For 8 titanium-doped crystals, the table gives the gap between filled and empty levels and distance to the site's neighbours that r2SCAN+rVV10 calculations in the unnamed plane-wave code yield.

```
crystal     crystal structure                      defect  gap between filled and empty levels (eV)  mean distance to neighbours (Å)
InSe                      R3m  Ti-doped, cell of 28 atoms                                     0.665                            2.642
Zn2AlCuS4               I-42m  Ti-doped, cell of 40 atoms                                     0.777                            2.353
GeBiSb3Se7               P3m1  Ti-doped, cell of 48 atoms                                     0.000                            2.674
GaInTe2                I4/mcm  Ti-doped, cell of 32 atoms                                     0.000                            2.635
Ca2VO3                   C2/m  Ti-doped, cell of 48 atoms                                     0.626                            2.208
LaAlO3                   R-3c  Ti-doped, cell of 40 atoms                                     0.762                            1.991
MoTe2                P6_3/mmc  Ti-doped, cell of 24 atoms                                     0.050                            2.718
Mo3Se4                    R-3  Ti-doped, cell of 28 atoms                                     0.000                            2.752
```

Crystals with a larger gap between filled and empty levels mostly have a smaller distance to the site's neighbours. Compare Ti-doped MoTe2 with Ti-doped GaInTe2: the gap between filled and empty levels is 0.050 eV for Ti-doped MoTe2 and 0.000 eV for Ti-doped GaInTe2, while the distance to the site's neighbours is 2.718 Å and 2.635 Å. So the crystal with the larger gap between filled and empty levels here has the larger distance to the site's neighbours.